## Computed values for crystals that contain antimony: volume per atom and maximum zone-centre phonon frequency without LO shift

The table below gives the volume per atom and maximum zone-centre phonon frequency without LO shift of 18 crystals that contain antimony, calculated with PET-MAD-S 1.6+D3(BJ) in UPET 0.3.1. Unlike the other values, the mean atomic mass is fixed by the formula and was not calculated.

| crystal | structure | mean atomic mass (u) | volume per atom (Å³) | max. phonon at Γ, no LO shift (cm⁻¹) |
|---|---|---|---|---|
| LiSbBr2F2 | Pmn2_1 | 54.4 | 20.7 | 394 |
| BiSbSe3 | R3m | 113.5 | 27.9 | 203 |
| BiSb3Te6 | Pm | 134.0 | 33.4 | 174 |
| Bi2Sb2Te5Se | C2/m | 137.8 | 33.0 | 168 |
| Bi2Sb2Te5S | Pm | 133.2 | 32.3 | 220 |
| Mg2AgSb | Heusler | 69.6 | 20.4 | 207 |
| Sb2Se3 | R-3m | 96.1 | 27.1 | 211 |
| Bi3SbS6 | R3m | 94.1 | 25.4 | 279 |
| BiSbS3 | R3m | 85.4 | 25.0 | 284 |
| BiSbTe3 | R3m | 142.7 | 33.9 | 169 |
| Sb4Te3Se3 | Pmn2_1 | 110.7 | 30.6 | 210 |
| Sb2Te2S | R3m | 106.2 | 29.5 | 234 |
| InBiSb4Te9 | Cm | 130.6 | 32.8 | 176 |
| Al2SbAs | P-4m2 | 62.7 | 25.7 | 363 |
| Bi2Sb2Te5Se | R3m | 137.8 | 32.8 | 179 |
| InSb3Te4Se2 | Pm | 114.8 | 30.4 | 187 |
| Ga5Sb2P3 | R3m | 68.5 | 23.1 | 383 |
| Sb4Te5Se | Cm | 120.4 | 32.9 | 206 |

The values of maximum zone-centre phonon frequency without LO shift span the interval between Bi2Sb2Te5Se (C2/m), with 168 cm⁻¹, and LiSbBr2F2, with 394 cm⁻¹. Crystals with a higher maximum zone-centre phonon frequency without LO shift tend to have a lower mean atomic mass. The tendency does not hold for Bi2Sb2Te5S and BiSbSe3. Here the crystal with the higher maximum zone-centre phonon frequency without LO shift, Bi2Sb2Te5S (220 cm⁻¹ against 203 cm⁻¹), has the higher mean atomic mass (133.2 u against 113.5 u). With maximum zone-centre phonon frequencies without LO shift of 203 cm⁻¹ and 207 cm⁻¹, BiSbSe3 and Mg2AgSb are hardly distinguishable by maximum zone-centre phonon frequency without LO shift, yet the mean atomic mass is 113.5 u for the one and 69.6 u for the other. Down the group the maximum zone-centre phonon frequency without LO shift decreases without interruption (BiSbS3 284 cm⁻¹, BiSbSe3 203 cm⁻¹, BiSbTe3 169 cm⁻¹).